# Table of maximum atomic spin moment and density of states near the Fermi level for films that contain palladium

The table lists maximum atomic spin moment and density of states near the Fermi level for 10 films that contain palladium, calculated with r2SCAN in VASP 6.6.1. The crystal structures had been relaxed with PBEsol before these calculations.

\begin{tabular}{lrrrr}
\hline
crystal & crystal structure & film & max. spin moment of an atom (μB) & DOS within 0.2 eV of the Fermi level (states/eV per atom) \\
\hline
MnPd(110) & CsCl type & 4.3 Å & 4.243 & 0.340 \\
MnFeNiPd(110) & P4mm & 7.6 Å & 4.183 & 0.546 \\
CoPdGe(100) & P4/nmm & 3.6 Å & 1.753 & 0.652 \\
FePd(110) & P4/mmm & 9.4 Å & 3.338 & 0.678 \\
FeNi2Pd2Pt(100) & C2 & 8.7 Å & 3.377 & 0.832 \\
CoPd(100) & – & 8 Å, Pd at the surface & 2.222 & 0.856 \\
FePd3(111) & Cu3Au type & 4.4 Å & 3.508 & 0.906 \\
VPd3(100) & I4/mmm & 3.8 Å & 1.850 & 1.029 \\
Ni2Pd(100) & Immm & 6.5 Å & 0.981 & 1.134 \\
Ni5Pd(001) & P2/m & 18.3 Å & 0.857 & 1.195 \\
\hline
\end{tabular}

- The maximum atomic spin moment ranges from 0.857 μB for Ni5Pd(001) to 4.243 μB for MnPd(110).
- On the whole, the maximum atomic spin moment is smaller where the density of states near the Fermi level is higher.
- The trend does not hold for FePd3(111) and CoPdGe(100). FePd3(111) has the higher density of states near the Fermi level, 0.906 states/eV per atom against 0.652 states/eV per atom, but its maximum atomic spin moment is larger, 3.508 μB against 1.753 μB.
- Averaged over the 4 crystals that contain iron, the maximum atomic spin moment is 3.601 μB. Over the others it is 1.984 μB.